Mean nearest-neighbour distance, formation energy and density for a set of crystals of space group Fmmm

The table below lists the mean nearest-neighbour distance, formation energy and density of 9 crystals of space group Fmmm, calculated with PET-OMAD-S in UPET.

```
crystal     mean nearest-neighbour distance (Å)  formation energy (eV/atom)  density (g/cm³)
CsK3Pd2Cl8                                 2.57                     -1.4163             2.90
Sc2GaInN4                                  2.19                     -0.9860             6.15
BaAl2Ga2                                   2.81                     -0.3362             4.90
TaW2                                       2.73                     -0.0448            18.67
Ti2W5                                      2.72                     -0.0218            15.35
W2Mo3                                      2.71                      0.0000            14.05
Al3W2                                      2.68                      0.0432             9.79
AgSi4                                      2.41                      0.2788             4.21
Mg3W2                                      2.73                      0.4467             8.47
```

The highest formation energy in the table belongs to Mg3W2 (0.4467 eV/atom), the lowest to CsK3Pd2Cl8 (-1.4163 eV/atom). No clear relation between density and formation energy shows up in this table. For the 5 entries that contain tungsten, the mean formation energy comes to 0.0847 eV/atom. For the rest it is -0.6149 eV/atom.